# Crystals that contain titanium: volume per atom and density

Listed below are 8 crystals that contain titanium with their volume per atom and density, as obtained from MACE-MPA-0 calculations in MACE. Mean atomic mass: obtained from the formula, not computed.

```
crystal     structure  mean atomic mass (u)  volume per atom (Å³)  density (g/cm³)
Ti5NiPb2B        Amm2                  80.4                 16.71              8.0
TiPt           P4/mmm                 121.5                 15.85             12.7
Ti5Al6Rh       P4/mmm                  42.0                 15.77              4.4
TiCu             R-3m                  55.7                 14.50              6.4
BaHfTiSnO6      F-43m                  57.8                 13.62              7.1
Sr2TiTaO6      P4/mmm                  50.0                 12.94              6.4
BaLaTiFeO6      F-43m                  47.6                 12.80              6.2
ZrTiNbO6         P3m1                  36.4                 10.57              5.7
```

The table shows a tendency for the volume per atom to be larger in crystals whose mean atomic mass is higher. An exception is BaHfTiSnO6: its mean atomic mass is higher than that of Ti5Al6Rh (57.8 u against 42.0 u), but its volume per atom is smaller (13.62 Å³ against 15.77 Å³). Among the 4 crystals that contain oxygen, the volume per atom averages 12.48 Å³. The other crystals average 15.71 Å³. Across the table, the volume per atom ranges from 10.57 Å³ for ZrTiNbO6 to 16.71 Å³ for Ti5NiPb2B.